### Calculated Fermi velocity, density of states near the Fermi level, volume per atom and density of crystals with the bcc structure

For 11 crystals with the bcc structure, the Fermi velocity, density of states near the Fermi level, volume per atom and density were calculated with r2SCAN+SOC using the unnamed code, and the results are collected below.

```
crystal  mean Fermi velocity (×10⁵ m/s)  DOS within 0.2 eV of the Fermi level (states/eV per atom)  volume per atom (Å³)  density (g/cm³)
W                                   8.1                                                      0.356                  15.9             19.2
Na                                 11.2                                                      0.440                  37.7              1.0
K                                   9.1                                                      0.694                  76.3              0.9
Rb                                  8.2                                                      0.823                  94.6              1.5
Ra                                  3.6                                                      1.134                  72.3              5.2
Cs                                  6.1                                                      1.183                 122.9              1.8
Ta                                  5.9                                                      1.312                  18.0             16.7
Nb                                  5.8                                                      1.449                  18.0              8.6
Zr                                  4.1                                                      1.779                  23.0              6.6
Hf                                  3.8                                                      1.878                  22.1             13.4
Ti                                  3.0                                                      2.212                  17.2              4.6
```

- A higher density mostly goes with a smaller volume per atom, though not in every case.
- The trend does not hold for Hf and Ti, among others: Hf has the higher density of the two (13.4 g/cm³ against 4.6 g/cm³) but a larger volume per atom (22.1 Å³ against 17.2 Å³).
- Hf is denser than Ti even though its volume per atom is larger. The reason is that its atoms are heavier on average, with a mean atomic mass of 178 u against 48 u.